## Mean nearest-neighbour distance and minimum direct gap of crystals that contain mercury

Here we give calculated mean nearest-neighbour distance and minimum direct gap for 8 crystals that contain mercury. All values come from r2SCAN+rVV10 runs in the unnamed plane-wave code.

```
crystal	structure	mean nearest-neighbour distance (Å)	minimum direct gap (eV)
BaHgO2	R-3m	2.14	3.0
HgSO4	F-43m	1.59	2.5
ZnHgI4	P-4m2	2.72	2.0
Ca3HgO4	P4/mmm	2.36	1.4
HgSe	P3_221	2.52	1.1
Cd4HgS5	Imm2	2.53	1.1
HgPbS2	I4/mcm	2.74	0.4
HgZnTe2	R3m	2.68	0.4
```

Broadly, a larger mean nearest-neighbour distance goes with a smaller minimum direct gap in this set. ZnHgI4 runs against this trend: its mean nearest-neighbour distance is larger than that of HgSe (2.72 Å against 2.52 Å), yet its minimum direct gap, at 2.0 eV, is larger than the 1.1 eV of HgSe. ZnHgI4 and HgPbS2 have nearly the same mean nearest-neighbour distance (2.72 Å and 2.74 Å) but clearly different minimum direct gaps (2.0 eV and 0.4 eV).